Formation energy, lattice parameter a, density and band gap across crystals of space group Cmm2 that contain tin

This brief covers 17 crystals of space group Cmm2 that contain tin. For each, it gives formation energy, lattice parameter a, density and band gap. The values come from r2SCAN calculations run in VASP 6.6.1.

```
crystal         formation energy (eV/atom)  a (Å)  density (g/cm³)  band gap (eV)
Hf2SiSnO8                          −3.0428  6.546            7.882          3.659
HfSiGeSnO8                         −2.5236  6.391            7.005          2.877
ZrGeSn2O8                          −2.2982  6.639            6.301          2.583
HfGeSn2O8                          −2.3443  6.622            7.420          2.568
TiGeSn2O8                          −2.2217  6.556            6.111          2.355
SiGeSn2O8                          −2.0648  6.393            6.285          2.278
ZnSn2O3                            −1.3186  5.407            5.499          0.984
MgSn2O3                            −1.7573  5.395            4.812          0.970
Ti4PdPt3Si2Sn2                     −0.8965  8.495            8.919          0.910
Zn2CdSnTe2Se2                      −0.4694  8.448            5.407          0.640
Si5GeSn2                            0.1140  8.088            3.944          0.395
Si4GeSn3                            0.1431  8.237            4.407          0.000
Si5Sn2C                             0.3531  7.620            3.959          0.000
YNb5VSn6                           −0.3356  5.758            8.049          0.000
CuSn2O3                            −1.0911  5.379            5.618          0.000
Si3Ge2SnC2                          0.3831  6.337            4.748          0.000
Si5Sn2Pb                            0.2299  8.245            4.750          0.000
```

Take TiGeSn2O8 2.355 eV, ZrGeSn2O8 2.583 eV, HfGeSn2O8 2.568 eV. Only one element differs, each a row further down the same group. The band gap shows no steady trend. Sorting by band gap roughly reverses the order by formation energy. The crystals with a larger band gap mostly show a lower formation energy. Si5GeSn2 goes against this trend. Its band gap is larger than that of CuSn2O3, 0.395 eV against 0.000 eV. Yet its formation energy is higher, 0.1140 eV/atom against −1.0911 eV/atom. Split the table by whether the crystals contain hafnium. The 3 that do average 3.035 eV in band gap. The rest average 0.794 eV.